Calculations with r2SCAN in VASP gave the effective hole mass and mean nearest-neighbour distance of 7 crystals of space group R-3c. The table shows the results. The mean atomic mass is set by the formula of each crystal. The calculations do not affect it.

```
crystal    mean atomic mass (u)  hole mass (mₑ)  mean nearest-neighbour distance (Å)
ZnCO3                      25.1             1.7                                1.454
Mg4PdO6                    27.2             3.1                                2.004
ScInO3                     41.6             0.8                                2.057
Na2Ta4O11                  55.6             1.6                                2.037
Ta4Ag2O11                  65.6             2.1                                2.052
Lu2Se3                    117.4             0.4                                2.775
TlPbBr3                   130.3             0.3                                3.056
```

The mean nearest-neighbour distance and the effective hole mass tend to move in opposite directions. A larger mean nearest-neighbour distance usually goes with a smaller effective hole mass. Mg4PdO6 and ZnCO3 break the pattern. The mean nearest-neighbour distance is 2.004 Å for Mg4PdO6 and 1.454 Å for ZnCO3. The effective hole mass is 3.1 mₑ for Mg4PdO6 and 1.7 mₑ for ZnCO3, so that of Mg4PdO6 is larger. Of all crystals here, Mg4PdO6 has the largest effective hole mass, with 3.1 mₑ. At the other end is TlPbBr3, with 0.3 mₑ.